## A table of crystals of space group P3m1 with their formation energy and mean nearest-neighbour distance

The table lists 13 crystals of space group P3m1 with their formation energy and mean nearest-neighbour distance, calculated with MACE-MPA-0 in MACE. Only the mean atomic mass is taken from the formula. The other values are calculated.

| crystal | mean atomic mass (u) | formation energy (eV/atom) | mean nearest-neighbour distance (Å) |
|---|---|---|---|
| IrRu | 146.6 | -0.02 | 2.6689 |
| Ag5Pd4Sn3 | 110.1 | -0.22 | 2.8023 |
| CoAg5Pd3Sn3 | 106.1 | -0.10 | 2.7677 |
| TaCrWP3 | 85.0 | -0.58 | 2.3836 |
| HgSiAsN | 79.4 | 0.15 | 2.0375 |
| Ga3InAs4 | 78.0 | -0.30 | 2.5101 |
| CaZn5CdNi5 | 64.4 | -0.13 | 2.5493 |
| Zr3HfNb2N6 | 60.2 | -1.51 | 2.2554 |
| AlIn2P2N | 55.4 | -0.17 | 2.2986 |
| Zn2SnO3 | 49.6 | -1.36 | 2.0574 |
| Mg2Zn4SeS5 | 45.8 | -0.97 | 2.3960 |
| TiSiSn2O8 | 36.8 | -2.21 | 1.7525 |
| Al4GaBN6 | 22.7 | -1.07 | 1.8212 |

Crystals with a higher formation energy mostly have a higher mean atomic mass as well. The tendency does not hold for HgSiAsN and Ag5Pd4Sn3. Although HgSiAsN has the higher formation energy, 0.15 eV/atom compared with -0.22 eV/atom, its mean atomic mass of 79.4 u is lower than the 110.1 u of Ag5Pd4Sn3. Among these crystals, TiSiSn2O8 has the lowest formation energy, -2.21 eV/atom, while that of HgSiAsN is highest, 0.15 eV/atom.